Calculated formation energy and minimum direct gap of crystals of space group P-6m2

Listed below are the formation energy and minimum direct gap of 15 crystals of space group P-6m2. The numbers come from calculations with rev-vdW-DF2 as the method and VASP as the code. Mean atomic masses were worked out from the formulas and do not depend on the method of calculation.

\begin{tabular}{lrrr}
\hline
crystal & mean atomic mass (u) & formation energy (eV/atom) & minimum direct gap (eV) \\
\hline
BN & 12 & -1.3676 & 4.4 \\
AlB2N3 & 15 & -0.6004 & 2.8 \\
SnPb3Br8 & 115 & -1.0024 & 2.6 \\
GaBS2 & 36 & -0.4550 & 2.4 \\
AlB3N4 & 14 & -0.6833 & 2.4 \\
AlN & 20 & -1.1199 & 1.8 \\
WMo2S6 & 63 & -1.0076 & 1.5 \\
W3MoS8 & 75 & -0.9866 & 1.5 \\
CrMoS4 & 46 & -0.9228 & 0.7 \\
AlB3P2N2 & 19 & -0.1293 & 0.7 \\
In2SeS & 85 & -0.5341 & 0.4 \\
GaTe & 99 & -0.3230 & 0.3 \\
In2AsBr & 96 & -0.2342 & 0.2 \\
ZnPbSe2 & 108 & -0.3705 & 0.2 \\
Al3B3PN5 & 18 & -0.4097 & 0.2 \\
\hline
\end{tabular}

Crystals with a larger minimum direct gap tend to have a lower formation energy. The tendency does not hold for AlB2N3 compared with WMo2S6. With 2.8 eV its minimum direct gap is larger than the 1.5 eV of WMo2S6, while its formation energy of −0.6004 eV/atom is higher than −1.0076 eV/atom.

A further exception is GaBS2: its minimum direct gap of 2.4 eV is larger than that of CrMoS4 (0.7 eV), yet its formation energy of −0.4550 eV/atom is higher than that of CrMoS4, which is −0.9228 eV/atom. The 3 crystals that contain molybdenum have a mean formation energy of −0.9723 eV/atom, the others one of −0.6025 eV/atom. No crystal here exceeds AlB3P2N2 in formation energy, which reaches −0.1293 eV/atom, and none falls below BN, which comes to −1.3676 eV/atom.